Computed electron affinity and minimum direct gap for films with (110) faces that contain oxygen

Collected here are the electron affinity and minimum direct gap of 12 films with (110) faces that contain oxygen. None of the values is taken from experiment, since each was obtained in an r2SCAN calculation with VASP. The structures used here were not relaxed in the present calculations but had previously been relaxed with LDA.

```
crystal         crystal structure                     film  electron affinity (eV)  minimum direct gap (eV)
CdO(110)              zinc blende                   14.2 Å                    5.37                    0.492
CsKO(110)            half-Heusler                   11.7 Å                    0.77                    1.408
TiO2(110)                P4_2/mnm                    9.7 Å                    5.99                    1.787
Si6SbN5O3(110)                  –  14 Å, Sb at the surface                    4.33                    1.997
SrO(110)                rock salt                    9.0 Å                    1.04                    2.061
CaO(110)                rock salt                   13.3 Å                    1.05                    2.687
NbBO4(110)               I4_1/amd                    8.7 Å                    5.00                    3.215
HfO2(110)                  rutile                   10.1 Å                    3.92                    3.534
MgZnO2(110)                P4/mmm                   12.6 Å                    2.49                    3.603
ZrHfO4(110)                I4_1/a                    3.5 Å                    2.08                    4.255
Si2N2O(110)                     –   14 Å, N at the surface                    2.61                    4.506
SiO2(110)                  C222_1                    4.3 Å                    2.37                    6.400
```

No evident connection between the minimum direct gap and the electron affinity can be read from the table. At the upper end of the minimum direct gap values stands SiO2(110) with 6.400 eV, and at the lower end stands CdO(110) with 0.492 eV.